Calculations with SevenNet-0 in SevenNet yield the minimum optical phonon frequency and Debye temperature of 10 crystals of space group P-6m2, which the table collects.

```
crystal    min. optical phonon at Γ (cm⁻¹)  elastic Debye temperature (K)
VCr2N3                                 136                          660.8
Y2ScAlO6                                97                          548.0
VMo2N3                                  80                          544.9
HfTiN2                                 163                          527.4
ScAlIn2O6                               78                          495.2
MnCo3                                  113                          486.9
VW2N3                                   49                          417.4
Co3Pd                                   55                          359.9
Zn2PBr                                -127                          230.5
ZrTaSe2                                 39                          224.7
```

In most cases, where the Debye temperature is higher, the minimum optical phonon frequency is higher too. The tendency does not hold for Y2ScAlO6 and HfTiN2. Although Y2ScAlO6 has a higher Debye temperature (548.0 K, compared with 527.4 K), its minimum optical phonon frequency is lower: 97 cm⁻¹ against 163 cm⁻¹. Likewise, VMo2N3 has the higher Debye temperature when compared with MnCo3 (544.9 K against 486.9 K), but the minimum optical phonon frequency of VMo2N3, 80 cm⁻¹, is lower than that of MnCo3, 113 cm⁻¹. One element changing down its group gives the series VCr2N3 660.8 K, VMo2N3 544.9 K, VW2N3 417.4 K, and in it the Debye temperature falls without interruption. Taking the 4 crystals that contain nitrogen as a group, their mean Debye temperature is 537.6 K, against 390.9 K for all others. No crystal here exceeds VCr2N3 in Debye temperature, and none falls below ZrTaSe2.

Frequencies listed with a minus sign are imaginary. A structure with an imaginary mode is not stable in this form.